### Films that contain titanium, surface energy, ionisation energy and electron affinity

Calculated values of the surface energy, ionisation energy and electron affinity follow for 11 films that contain titanium. The method is PBEsol, and the program is Quantum ESPRESSO.

```json
[
  {"crystal": "Li2TiF6(001)", "crystal structure": "P4_2/mnm", "film": "17.8 Å", "surface energy (J/m²)": 0.2, "ionisation energy (eV)": 8.33, "electron affinity (eV)": 3.6},
  {"crystal": "ZrTiO4(010)", "crystal structure": "P2/c", "film": "5.1 Å", "surface energy (J/m²)": 0.6, "ionisation energy (eV)": 8.06, "electron affinity (eV)": 4.3},
  {"crystal": "HfTiO4(010)", "crystal structure": "Pc", "film": "5.3 Å", "surface energy (J/m²)": 0.7, "ionisation energy (eV)": 8.01, "electron affinity (eV)": 4.1},
  {"crystal": "TiGeO4(001)", "crystal structure": "P2_1/c", "film": "4.9 Å", "surface energy (J/m²)": 1.0, "ionisation energy (eV)": 7.13, "electron affinity (eV)": 4.7},
  {"crystal": "Hf3TiO8(001)", "crystal structure": "Immm", "film": "10.1 Å", "surface energy (J/m²)": 1.1, "ionisation energy (eV)": 6.88, "electron affinity (eV)": 5.3},
  {"crystal": "KLaTi2O6(100)", "crystal structure": "I-42m", "film": "8.2 Å", "surface energy (J/m²)": 1.0, "ionisation energy (eV)": 6.15, "electron affinity (eV)": 3.8},
  {"crystal": "TiCu4S4(001)", "crystal structure": "I-42m", "film": "20.9 Å", "surface energy (J/m²)": 0.3, "ionisation energy (eV)": 5.62, "electron affinity (eV)": 4.7},
  {"crystal": "ZrTiPb2O6(010)", "crystal structure": "Amm2", "film": "4.0 Å", "surface energy (J/m²)": 1.1, "ionisation energy (eV)": 5.00, "electron affinity (eV)": 3.7},
  {"crystal": "TiSiGeC(11-20)", "crystal structure": "P3m1", "film": "5.4 Å", "surface energy (J/m²)": 1.3, "ionisation energy (eV)": 4.69, "electron affinity (eV)": 4.2},
  {"crystal": "TiWAsP(010)", "crystal structure": "Imm2", "film": "6.6 Å", "surface energy (J/m²)": 2.4, "ionisation energy (eV)": 4.64, "electron affinity (eV)": 4.6},
  {"crystal": "TiSiC2(11-20)", "crystal structure": "P3m1", "film": "6.5 Å", "surface energy (J/m²)": 2.1, "ionisation energy (eV)": 4.32, "electron affinity (eV)": 3.5}
]
```

In the table, Li2TiF6(001) has the highest ionisation energy, at 8.33 eV, and TiSiC2(11-20) has the lowest ionisation energy, at 4.32 eV. A higher surface energy generally goes with a lower ionisation energy. An exception: TiGeO4(001), with a higher surface energy than TiCu4S4(001) (1.0 J/m² against 0.3 J/m²), has an ionisation energy of 7.13 eV, which is higher than the 5.62 eV of TiCu4S4(001).